**Calculated densities of states near the Fermi level for crystals of four elements**

The following table gives the densities of states near the Fermi level for 8 crystals of four elements. The values are results of vdW-DF-cx calculations run in SIESTA. The geometries were not optimized with the present method. They had been relaxed with PBEsol in advance. Unlike the other columns, the mean atomic mass is derived from the formula alone and not from the calculations.

```
crystal            mean atomic mass (u)  DOS within 0.2 eV of the Fermi level (states/eV per atom)
CuAg3Pd2Sn2 (Pm)                  104.7                                                      0.354
ZrHf3C2N2 (Pm)                     84.8                                                      0.246
Ga3SbAsP (P3m1)                    72.8                                                      0.025
CoRuSiGe (Pmn2_1)                  65.2                                                      0.609
ZrTaNb2N4 (R-3m)                   64.3                                                      0.393
TaNbVN3 (Amm2)                     61.1                                                      0.139
Ga3AsPN (Cm)                       54.8                                                      0.014
KLaRu2O6 (P4/mmm)                  47.6                                                      0.692
```

The crystals KLaRu2O6 and Ga3AsPN mark the two ends of the range in density of states near the Fermi level, with 0.692 states/eV per atom and 0.014 states/eV per atom, respectively. Comparing the columns for density of states near the Fermi level and mean atomic mass reveals no consistent trend. Taken as a group, the 4 crystals that contain nitrogen have a mean density of states near the Fermi level of 0.198 states/eV per atom, against 0.420 states/eV per atom for the rest of the table.